The table lists the mean nearest-neighbour distance, band gap and minimum optical phonon frequency of 10 crystals of space group R3m that contain selenium, calculated with PBE+D3(BJ) in the unnamed plane-wave code.

```
crystal	mean nearest-neighbour distance (Å)	band gap (eV)	min. optical phonon at Γ (cm⁻¹)
MoSe2	2.53	0.74	168.5
SnTeSe	2.93	0.00	66.8
SbAsTe2Se	2.88	0.27	51.2
AlSbTeSe2	2.73	0.29	50.1
ScSbTe2Se	2.86	0.00	46.2
BiSbTe2Se	2.99	0.22	44.7
In8TeSe6S	2.65	0.34	38.1
GaInSe3	2.51	0.33	31.5
Bi3SbTe3Se3	2.98	0.17	21.0
CdPbTeSe	2.81	0.83	16.2
```

Crystals with a larger mean nearest-neighbour distance tend to have a smaller band gap. The tendency does not hold for CdPbTeSe compared with GaInSe3. Although the mean nearest-neighbour distance of CdPbTeSe is larger, 2.81 Å as opposed to 2.51 Å, its band gap of 0.83 eV is larger than the 0.33 eV of GaInSe3.